Each row is one of 10 films with (010) faces, with its calculated band gap, ionisation energy and electron affinity. The method was HSE06@PBE, and the program was GPAW 26.7.0. PBEsol was used for the relaxation that preceded these calculations.

| crystal | crystal structure | film | band gap (eV) | ionisation energy (eV) | electron affinity (eV) |
|---|---|---|---|---|---|
| LaYO3(010) | – | 8 Å, La at the surface | 4.3 | 5.42 | 1.11 |
| ZnCd2Te3(010) | Imm2 | 20.2 Å | 1.9 | 5.56 | 3.65 |
| BaS2(010) | C2/c | 9.4 Å | 2.9 | 5.03 | 2.17 |
| Al2B3P5(010) | Cm | 3.4 Å | 2.3 | 6.11 | 3.78 |
| NaLiAl2O4(010) | C2/m | 5.7 Å | 5.2 | 6.87 | 1.67 |
| MgCd2HgSe4(010) | Cm | 6.4 Å | 2.3 | 6.20 | 3.89 |
| SrF2(010) | Pnma | 3.8 Å | 8.9 | 10.17 | 1.28 |
| MgZn2SnO4(010) | – | 11 Å, Sn at the surface | 2.9 | 6.10 | 3.15 |
| ZnSiS3(010) | Cc | 16.7 Å | 2.8 | 6.69 | 3.94 |
| Y2HfSiO7(010) | Cm | 13.8 Å | 5.5 | 6.88 | 1.39 |

Where the electron affinity is larger, the band gap is mostly smaller. Compare ZnSiS3(010) with ZnCd2Te3(010). The electron affinity is 3.94 eV for ZnSiS3(010) and 3.65 eV for ZnCd2Te3(010). The band gap is 2.8 eV and 1.9 eV. So ZnSiS3(010) has the larger electron affinity and yet the larger band gap.

Compare also Y2HfSiO7(010) and LaYO3(010). Y2HfSiO7(010) has the larger electron affinity: 1.39 eV, while LaYO3(010) has 1.11 eV. Its band gap is nevertheless larger: 5.5 eV, while LaYO3(010) has 4.3 eV. The band gap ranges from 1.9 eV for ZnCd2Te3(010) to 8.9 eV for SrF2(010). Of the crystals, 3 contain zinc. Their mean band gap is 2.5 eV, against 4.5 eV for the others.